Lattice parameter b, mean nearest-neighbour distance and formation energy of crystals of space group Fmm2 that contain copper

Using VASP, I obtained the lattice parameter b, mean nearest-neighbour distance and formation energy of 13 crystals of space group Fmm2 that contain copper at the r2SCAN level. These calculated values are listed in the table.

```
crystal         b (Å)  mean nearest-neighbour distance (Å)  formation energy (eV/atom)
ZnCu2GeSe2S2    7.725                                 2.31                     -0.4962
CdCu2SnSe2S2    8.082                                 2.39                     -0.4881
Ga6Cu2AsP3Te4   8.099                                 2.45                     -0.3909
Cu2HgSnSe2S2    8.099                                 2.39                     -0.3567
Ga6Cu2As3PTe4   8.190                                 2.48                     -0.3889
Al3NiCu2        8.224                                 2.39                     -0.1398
Al3Cu2Ir        8.297                                 2.42                     -0.3005
Cu2HgGeTe2S2    8.337                                 2.42                     -0.2202
Al3Cu2Pt        8.342                                 2.44                     -0.3416
Al3Cu2Ru        8.350                                 2.42                     -0.2162
Al3Cu2Ag        8.898                                 2.50                     -0.0682
Ti2AlNiCu12    10.252                                 2.51                     -0.0511
CuAg11Sn4      11.904                                 2.91                      0.0358
```

The lattice parameter b and the formation energy broadly go together in this table. A larger lattice parameter b usually comes with a higher formation energy. This does not hold for Al3Cu2Pt and Al3NiCu2. Although Al3Cu2Pt has the larger lattice parameter b (8.342 Å against 8.224 Å), its formation energy (-0.3416 eV/atom) is lower than that of Al3NiCu2 (-0.1398 eV/atom). The lattice parameter b ranges from 7.725 Å for ZnCu2GeSe2S2 to 11.904 Å for CuAg11Sn4.